## Crystals of space group Amm2, with refractive index at 193 nm, extinction coefficient at 193 nm and reflectance at 589 nm

Listed: refractive index at 193 nm, extinction coefficient at 193 nm and reflectance at 589 nm of 6 crystals of space group Amm2, computed with r2SCAN (shifted to the G0W0@r2SCAN gap) in VASP.

```
crystal       refractive index at 193 nm  extinction coefficient at 193 nm  reflectance at 589 nm (%)
TlSbF8                              1.73                             0.146                        4.3
TaTlF8                              1.85                             0.165                        5.4
NbTlF8                              1.92                             0.169                        5.7
Li8GeSnO8                           1.99                             0.170                        5.9
VTlF8                               2.42                             0.768                        6.7
Mg4GaInAg2S8                        2.64                             0.986                       14.2
```

The order by reflectance at 589 nm and the order by refractive index at 193 nm coincide for every crystal in the table. The highest reflectance at 589 nm is found for Mg4GaInAg2S8 (14.2 %), the lowest for TlSbF8 (4.3 %). A steady fall in reflectance at 589 nm is seen as one element moves down its group: VTlF8 6.7 %, NbTlF8 5.7 %, TaTlF8 5.4 %.